## Crystals of the CsCl type: Fermi velocity, lattice parameter a and density

This entry collects 12 crystals of the CsCl type. For each one I list the Fermi velocity, lattice parameter a and density, calculated in SIESTA 5.4.2 at the WC level.

```
crystal  mean Fermi velocity (×10⁵ m/s)   a (Å)  density (g/cm³)
LaAg                              4.654  3.7523             7.76
LuAg                              6.346  3.4962            10.99
ScAg                              4.481  3.3825             6.56
MgAg                             12.860  3.2919             6.15
ZrRh                              5.574  3.2650             9.26
HfRu                              7.027  3.2136            13.99
NbRu                              3.383  3.1510            10.30
TaRu                              3.445  3.1493            14.99
AlRu                              5.562  2.9862             7.98
TiFe                              4.611  2.9217             6.91
ZnCu                             13.706  2.9043             8.74
ZnNi                              4.605  2.8444             8.95
```

Of all rows, TaRu shows the highest density, at 14.99 g/cm³. The lowest density belongs to MgAg, at 6.15 g/cm³. I find no clear relation between the Fermi velocity and the density in this table. The 4 crystals that contain ruthenium have a mean density of 11.82 g/cm³, the others one of 8.16 g/cm³.